The following table contains calculated bulk modulus and elastic constant C11 for 14 crystals of three elements. The calculations were done with PET-MAD-S 1.6 in UPET. The mean atomic mass follows from the formula alone and is not a result of the calculations.

```
crystal	structure	bulk modulus (GPa)	C11 (GPa)	mean atomic mass (u)
In3Au2Pd	R3m	81	90	140.8
SiPb2C	R3m	57	92	113.6
Cs4SnS4	P-43m	15	29	86.5
VWN	P4/nmm	273	448	82.9
Cu2ICl	P3m1	49	69	72.4
Zn5Te2S3	R3m	60	105	67.8
Sc2PBr3	P4/mmm	61	138	60.1
Cu2PtO4	I4_1/a	129	247	55.2
BaSrF4	P4/nmm	66	105	50.2
GaCuS2	I-42d	78	105	49.3
GeSnO3	cubic perovskite	180	330	47.9
MgGeN2	R3m	137	274	31.2
VAlN	P4/nmm	170	330	30.6
NbSi4C5	P3m1	204	427	26.5
```

In this set, the bulk modulus is highest for VWN and lowest for Cs4SnS4. There is a general tendency for the elastic constant C11 to be higher when the bulk modulus is higher. This does not hold for In3Au2Pd and Zn5Te2S3. Although the bulk modulus of In3Au2Pd is higher (81 GPa compared with 60 GPa), its elastic constant C11 of 90 GPa is lower than the 105 GPa of Zn5Te2S3. The 3 crystals that contain nitrogen have a mean bulk modulus of 193 GPa, compared with 89 GPa for the others.